**Crystals that contain tantalum: formation energy and mean nearest-neighbour distance**

Calculations with PBEsol in GPAW provided the formation energy and mean nearest-neighbour distance of the 11 crystals that contain tantalum in the table. Mean atomic masses were computed from the formula of each crystal and are not results of the calculations.

```
crystal            mean atomic mass (u)  formation energy (eV/atom)  mean nearest-neighbour distance (Å)
TaNbO5 (Cmcm)                        51                      -2.643                                1.900
Ta3NbO10 (Cm)                        57                      -2.813                                1.928
LaTaPb2O6 (C2/m)                     83                      -2.329                                2.124
Ca2ScTaO6 (Fm-3m)                    40                      -3.141                                2.143
Ba2TaRuO6 (Fm-3m)                    65                      -2.542                                2.171
Ta2MoN3 (P-6m2)                      83                      -1.022                                2.196
KTaS3 (R3c)                          63                      -1.044                                2.469
TaAlAs (C2)                          94                      -0.304                                2.626
HfTa2Ge6 (C222)                     108                      -0.415                                2.672
ScTaV2Re2 (Imm2)                    117                      -0.275                                2.691
Ta6SnPb (Pm-3)                      176                       0.065                                2.703
```

With some exceptions, the crystals with a larger mean nearest-neighbour distance are also those with a higher formation energy. One deviation concerns Ca2ScTaO6 and TaNbO5: with 2.143 Å against 1.900 Å, Ca2ScTaO6 has the larger mean nearest-neighbour distance, yet its formation energy, -3.141 eV/atom, is lower than the -2.643 eV/atom of TaNbO5. For Ba2TaRuO6 and Ta2MoN3, the mean nearest-neighbour distance differs only slightly (2.171 Å against 2.196 Å), whereas the formation energy differs considerably (-2.542 eV/atom against -1.022 eV/atom).